# A table of minimum direct gap and mean nearest-neighbour distance for films with (11-20) faces that contain arsenic

We calculated the minimum direct gap and mean nearest-neighbour distance for 10 films with (11-20) faces that contain arsenic and collected the results in the table below. The method was PBE, and the program was Quantum ESPRESSO 7.5.

```
crystal             crystal structure                    film  minimum direct gap (eV)  mean nearest-neighbour distance (Å)
PbSbAsO6(11-20)                  P312                   5.2 Å                      2.9                               1.8905
Al4AsP3(11-20)                    R3m                   3.9 Å                      2.3                               2.3196
Ga3AsPN(11-20)                   P3m1                   3.7 Å                      2.3                               2.1223
Ga2AsP(11-20)                    P3m1                   4.0 Å                      1.9                               2.3432
AlIn4As2P3(11-20)                 R3m                   4.2 Å                      1.8                               2.4825
Al2Ga3As3P2(11-20)                R3m                   8.0 Å                      1.5                               2.4089
AlBAs2(11-20)                     R3m                   3.7 Å                      1.5                               2.1096
Al2SbAs(11-20)                   P3m1                   6.3 Å                      0.9                               2.5139
In5As3P2(11-20)                   R3m                   6.5 Å                      0.9                               2.6054
In6BiSb3As2(11-20)                  –  7 Å, As at the surface                      0.5                               2.8030
```

The minimum direct gap was largest for PbSbAsO6(11-20) at 2.9 eV and smallest for In6BiSb3As2(11-20) at 0.5 eV. When we sorted the crystals by minimum direct gap, the mean nearest-neighbour distance mostly went the other way: where the minimum direct gap was larger, the mean nearest-neighbour distance was usually smaller.

Not all crystals followed this. Compared with AlBAs2(11-20), Ga2AsP(11-20) had a larger minimum direct gap, 1.9 eV against 1.5 eV, and still a larger mean nearest-neighbour distance, 2.3432 Å against 2.1096 Å. We split the table into two groups. The 3 crystals that contain indium had a mean minimum direct gap of 1.1 eV, and the rest had a mean of 1.9 eV.